What follows is a table of 6 crystals that contain arsenic, each given with its c-axis thermal expansion coefficient at 300 K and maximum zone-centre phonon frequency without LO shift. None of these figures was measured: they come from calculations with r2SCAN, carried out in VASP 6.6.1.

```json
[
  {"crystal": "B2SbAs", "structure": "R3m", "c-axis thermal expansion coefficient at 300 K (×10⁻⁶/K)": 4.25, "max. phonon at Γ, no LO shift (cm⁻¹)": 676.2},
  {"crystal": "AlAs", "structure": "wurtzite", "c-axis thermal expansion coefficient at 300 K (×10⁻⁶/K)": 4.09, "max. phonon at Γ, no LO shift (cm⁻¹)": 366.7},
  {"crystal": "Al2SbAs", "structure": "R3m", "c-axis thermal expansion coefficient at 300 K (×10⁻⁶/K)": 4.42, "max. phonon at Γ, no LO shift (cm⁻¹)": 364.4},
  {"crystal": "InAs", "structure": "wurtzite", "c-axis thermal expansion coefficient at 300 K (×10⁻⁶/K)": 5.48, "max. phonon at Γ, no LO shift (cm⁻¹)": 212.0},
  {"crystal": "In2SbAs", "structure": "R3m", "c-axis thermal expansion coefficient at 300 K (×10⁻⁶/K)": 6.05, "max. phonon at Γ, no LO shift (cm⁻¹)": 204.2},
  {"crystal": "InAs", "structure": "NiAs type", "c-axis thermal expansion coefficient at 300 K (×10⁻⁶/K)": 22.08, "max. phonon at Γ, no LO shift (cm⁻¹)": 149.0}
]
```

The c-axis thermal expansion coefficient at 300 K ranges from 4.09 ×10⁻⁶/K for AlAs to 22.08 ×10⁻⁶/K for InAs (NiAs type). A larger c-axis thermal expansion coefficient at 300 K usually goes along with a lower maximum zone-centre phonon frequency without LO shift, although the pattern is not strict. One departure from the rule concerns B2SbAs and AlAs. Although B2SbAs has the larger c-axis thermal expansion coefficient at 300 K (4.25 ×10⁻⁶/K, compared with 4.09 ×10⁻⁶/K), its maximum zone-centre phonon frequency without LO shift of 676.2 cm⁻¹ is higher than the 366.7 cm⁻¹ of AlAs. A mean c-axis thermal expansion coefficient at 300 K of 11.20 ×10⁻⁶/K is found for the 3 entries that contain indium, compared with 4.25 ×10⁻⁶/K for the rest.